Volume per atom, band gap and density calculated for crystals that contain bismuth

The following table contains volume per atom, band gap and density for 17 crystals that contain bismuth. The values were calculated with VASP at the r2SCAN+D4 level. Unlike the other values, the mean atomic mass follows from the chemical formula.

| crystal | volume per atom (Å³) | mean atomic mass (u) | band gap (eV) | density (g/cm³) |
|---|---|---|---|---|
| InAu2Bi3 (P4/mmm) | 25.437 | 189.3 | 0.000 | 12.4 |
| GdBi (rock salt) | 32.179 | 183.1 | 0.000 | 9.4 |
| BiTe (R-3m) | 32.696 | 168.3 | 0.000 | 8.5 |
| BiBrO (P4/nmm) | 21.126 | 101.6 | 2.562 | 8.0 |
| RbBi2 (cubic Laves) | 36.897 | 167.8 | 0.000 | 7.6 |
| Bi4Te4SeS (P2/m) | 32.700 | 145.7 | 0.612 | 7.4 |
| LiBiO2 (P4mm) | 13.950 | 62.0 | 1.825 | 7.4 |
| CsKBi2O6 (Fm-3m) | 15.520 | 68.6 | 0.000 | 7.3 |
| BiSbTe3 (R-3m) | 34.150 | 142.7 | 0.502 | 6.9 |
| BiCl (C2/m) | 31.541 | 122.2 | 0.748 | 6.4 |
| BiSeCl (Pnma) | 28.147 | 107.8 | 1.974 | 6.4 |
| BiS2 (P6_3/mmc) | 24.201 | 91.0 | 0.000 | 6.2 |
| Bi4Se3SCl4 (Pm) | 27.822 | 103.9 | 2.022 | 6.2 |
| Bi4SeS3Cl4 (Pm) | 26.693 | 96.1 | 2.125 | 6.0 |
| BiSCl (Pnma) | 26.012 | 92.2 | 2.183 | 5.9 |
| AlGa3BiAs3 (Amm2) | 24.660 | 83.7 | 0.000 | 5.6 |
| Mg3Bi2S2Cl8 (C2/m) | 24.386 | 55.9 | 2.254 | 3.8 |

The mean atomic mass is mostly higher where the density is higher. Against this trend, the mean atomic mass of LiBiO2 (62.0 u) is lower than that of Bi4Se3SCl4 (103.9 u), even though the density of LiBiO2 (7.4 g/cm³) is higher than that of Bi4Se3SCl4 (6.2 g/cm³). Heavier atoms are found in Bi4Se3SCl4 than in LiBiO2, yet Bi4Se3SCl4 has the lower density. The reason lies in the volume per atom, which is 27.822 Å³ for Bi4Se3SCl4 and 13.950 Å³ for LiBiO2. As density equals mean atomic mass over volume per atom, the larger volume of Bi4Se3SCl4 decides the comparison. For BiBrO relative to BiSbTe3, too, the tendency is not observed. With 8.0 g/cm³ against 6.9 g/cm³, the density of BiBrO is higher, whereas its mean atomic mass of 101.6 u is lower than the value of 142.7 u found for BiSbTe3. That BiSbTe3 is less dense than BiBrO in spite of its heavier atoms is due to the space those atoms occupy. The volume per atom is 34.150 Å³, compared with 21.126 Å³ for BiBrO, and since density is the mean atomic mass divided by the volume per atom, this is sufficient to make BiSbTe3 the less dense crystal. Among the crystals listed, InAu2Bi3 has the highest density, at 12.4 g/cm³, and Mg3Bi2S2Cl8 the lowest, at 3.8 g/cm³. The mean atomic mass is 145.7 u for Bi4Te4SeS and 68.6 u for CsKBi2O6, a clear difference, even though the density is almost the same (7.4 g/cm³ and 7.3 g/cm³). Averaged over the 6 crystals that contain chlorine, the density is 5.8 g/cm³. For the other crystals the average is 7.9 g/cm³.